### A table of crystals that contain titanium and their density, volume per atom and formation energy

This table collects 6 crystals that contain titanium together with their density, volume per atom and formation energy. The values come from calculations with MACE-MPA-0, run in MACE 0.3.16. The mean atomic mass is worked out from the formula, not from the calculations.

| crystal | structure | density (g/cm³) | volume per atom (Å³) | mean atomic mass (u) | formation energy (eV/atom) |
|---|---|---|---|---|---|
| CaTiO3 | R3c | 3.85 | 11.73 | 27.2 | -3.29 |
| TiO2 | Pa-3 | 4.51 | 9.81 | 26.6 | -2.98 |
| SrCaZrTiO6 | I-4 | 4.66 | 12.92 | 36.3 | -3.32 |
| TiCoSi | P-62m | 5.77 | 12.94 | 45.0 | -0.80 |
| Ti4FeCoIr2 | R-3m | 10.02 | 14.31 | 86.3 | -0.66 |
| Hf2TiNbN4 | Pmmm | 10.41 | 11.04 | 69.2 | -1.59 |

Crystals with a higher mean atomic mass mostly have a larger volume per atom as well. Here is one case that does not fit: the mean atomic mass is 69.2 u for Hf2TiNbN4 and 36.3 u for SrCaZrTiO6, while the volume per atom is 11.04 Å³ for Hf2TiNbN4 and 12.92 Å³ for SrCaZrTiO6, so Hf2TiNbN4 has the smaller volume per atom of the two. Of all the crystals in the table, Ti4FeCoIr2 has the largest volume per atom, 14.31 Å³, and TiO2 has the smallest, 9.81 Å³.

One caution: these calculations can't show whether every crystal here can be made. Some are only known on paper.